For 11 crystals of two elements, density and volume per atom were calculated with PBE, using VASP 6.6.1. The results are collected below. Mean atomic mass follows from the formula alone and is not a result of the calculations.

```
crystal   structure  density (g/cm³)  mean atomic mass (u)  volume per atom (Å³)
PbO        wurtzite             8.29                   112                  22.3
Ga2O           Cmmm             4.57                    52                  18.8
AlO2          F-43m             3.37                    20                   9.7
Ca2O       P4_2/mcm             1.70                    32                  31.3
Li2H7          C2/m             0.60                     2                   6.5
HgPd2        P6/mmm            13.11                   138                  17.5
GaO5          P-43m             3.60                    25                  11.5
GaP2         rutile             3.57                    44                  20.4
PtP3     Cu3Au type             7.96                    72                  15.0
MgO             R3m             2.74                    20                  12.2
In3P         P6/mmm             6.26                    94                  24.9
```

For most crystals, the higher the density, the higher the mean atomic mass. The trend does not always hold. AlO2 has a higher density than Ca2O (3.37 g/cm³ against 1.70 g/cm³), yet its mean atomic mass is lower: 20 u compared with 32 u. Although the atoms of Ca2O are heavier than those of AlO2, Ca2O is less dense. The reason is its larger volume per atom, 31.3 Å³ compared with 9.7 Å³. Density is mean atomic mass divided by volume per atom, so the extra volume outweighs the extra mass.